**Point defects in crystals that contain cadmium, outward shift of the neighbours, maximum shift of a host atom and density of states near the Fermi level**

Table of outward shift of the neighbours, maximum shift of a host atom and density of states near the Fermi level, calculated with r2SCAN in the unnamed plane-wave code, covering 8 point defects in crystals that contain cadmium.

| crystal | crystal structure | defect | mean outward shift of neighbours (Å) | max. shift of a host atom (Å) | DOS within 0.4 eV of the Fermi level (states/eV per atom) |
|---|---|---|---|---|---|
| La2CdNiSb4 | P-4m2 | Ni-on-Sb antisite (site 2 of 3), cell of 32 atoms | -0.2 | 0.3 | 0.5 |
| Cd3Te2Se | C2 | Te-on-Cd antisite (next to 2 Se and 2 Te), cell of 24 atoms | 0.3 | 1.0 | 0.0 |
| CsCd4As3 | R-3m | As vacancy (4-fold site), cell of 31 atoms | -0.1 | 1.3 | 0.1 |
| CdO | rock salt | O vacancy, cell of 31 atoms | 0.0 | 0.0 | 0.0 |
| CdCu3O4 | P3m1 | O vacancy (site 3 of 4), cell of 31 atoms | 0.4 | 0.4 | 0.8 |
| CdPbTe2 | R-3m | Pb-on-Te antisite, cell of 28 atoms | 0.0 | 0.3 | 0.2 |
| RbCd4As3 | R-3m | Cd-on-As antisite (8-fold site), cell of 32 atoms | 0.0 | 0.1 | 0.1 |
| Cd3Pd | Cu3Au type | Cd vacancy, cell of 31 atoms | -0.1 | 0.1 | 0.3 |

No clear trend links the density of states near the Fermi level to the outward shift of the neighbours here.